**Density and volume per atom of crystals that contain indium**

For 7 crystals that contain indium we calculated the density and volume per atom with PBEsol+D4, using the unnamed plane-wave code, and collected the results in the table below. Unlike the other columns, the mean atomic mass does not come from the calculations but from the formula of each crystal.

<table>
<tr><th>crystal</th><th>structure</th><th>density (g/cm³)</th><th>volume per atom (Å³)</th><th>mean atomic mass (u)</th></tr>
<tr><td>InPd</td><td>CsCl type</td><td>10.93</td><td>16.81</td><td>110.62</td></tr>
<tr><td>CaIn</td><td>CsCl type</td><td>4.81</td><td>26.73</td><td>77.45</td></tr>
<tr><td>InSe</td><td>R3m</td><td>5.75</td><td>27.98</td><td>96.90</td></tr>
<tr><td>In2Sb</td><td>P6_3/mmc</td><td>7.64</td><td>25.46</td><td>117.13</td></tr>
<tr><td>InAs</td><td>zinc blende</td><td>5.69</td><td>27.67</td><td>94.87</td></tr>
<tr><td>In3Se</td><td>Cu3Au type</td><td>7.13</td><td>24.67</td><td>105.86</td></tr>
<tr><td>InTe</td><td>rock salt</td><td>7.05</td><td>28.56</td><td>121.21</td></tr>
</table>

InPd has the highest density in the table, at 10.93 g/cm³. The lowest density belongs to CaIn, at 4.81 g/cm³. Across the table, a higher density tends to go with a higher mean atomic mass.

Compare InPd with InTe. Although InPd has the higher density (10.93 g/cm³, against 7.05 g/cm³), its mean atomic mass of 110.62 u is lower than the 121.21 u of InTe. InTe has the heavier atoms, yet it is less dense than InPd. The reason is that its atoms take up more room: 28.56 Å³ per atom against 16.81 Å³.